## Computed density and mean nearest-neighbour distance of crystals of three elements

We run PBEsol calculations in the unnamed plane-wave code on 8 crystals of three elements and collect their density and mean nearest-neighbour distance in the table below.

<table>
<tr><th>crystal</th><th>structure</th><th>density (g/cm³)</th><th>mean nearest-neighbour distance (Å)</th></tr>
<tr><td>Sb4Te3Se3</td><td>C2/m</td><td>6.352</td><td>2.8833</td></tr>
<tr><td>Ag3Au2Pt</td><td>C2</td><td>15.405</td><td>2.8306</td></tr>
<tr><td>Ca2NCl</td><td>R-3m</td><td>2.916</td><td>2.5428</td></tr>
<tr><td>HfFeGe</td><td>P-62m</td><td>11.557</td><td>2.5146</td></tr>
<tr><td>GaW4Se8</td><td>F-43m</td><td>9.215</td><td>2.4482</td></tr>
<tr><td>Hf5C2N3</td><td>R-3m</td><td>13.535</td><td>2.2608</td></tr>
<tr><td>ZnNi3N</td><td>Pm-3m</td><td>8.305</td><td>2.0089</td></tr>
<tr><td>Si3SnO8</td><td>R3m</td><td>2.349</td><td>1.6321</td></tr>
</table>

We find no clear link between mean nearest-neighbour distance and density across this table. Of all these crystals, Si3SnO8 shows the smallest mean nearest-neighbour distance at 1.6321 Å, while Sb4Te3Se3 reaches 2.8833 Å, the largest mean nearest-neighbour distance here. The mean nearest-neighbour distance doesn't separate Ca2NCl from HfFeGe (2.5428 Å against 2.5146 Å), but the density does: 2.916 g/cm³ against 11.557 g/cm³.